**Calculation record: density and volume per atom of crystals of space group P-1**

For 12 crystals of space group P-1, the density and volume per atom were calculated with PBE, using VASP 6.6.1, and are listed below. The mean atomic mass requires no calculation. It is fixed by the formula.

```
crystal  density (g/cm³)  volume per atom (Å³)  mean atomic mass (u)
CaB6                1.95                 12.80                    15
AlN                 1.91                 17.83                    20
Na4AlO              1.61                 23.18                    22
Na                  1.03                 36.94                    23
KZnF3               3.15                 17.02                    32
Mg5Te2              3.24                 27.57                    54
SbP                 4.85                 26.15                    76
Se                  4.33                 30.29                    79
Rb                  1.51                 94.02                    85
Sr                  2.64                 55.10                    88
In                  6.95                 27.45                   115
AuBi5              10.67                 32.21                   207
```

Of all entries, Rb has the largest volume per atom (94.02 Å³) and CaB6 the smallest volume per atom (12.80 Å³). The mean atomic mass and the volume per atom tend to rise together: where the mean atomic mass is higher, the volume per atom is mostly larger as well. Compared with Na, In has a higher mean atomic mass (115 u against 23 u) but a volume per atom that is smaller (27.45 Å³ against 36.94 Å³). This pair runs against the tendency.

PBE tends to overestimate volumes slightly. The resulting densities are therefore slightly underestimated.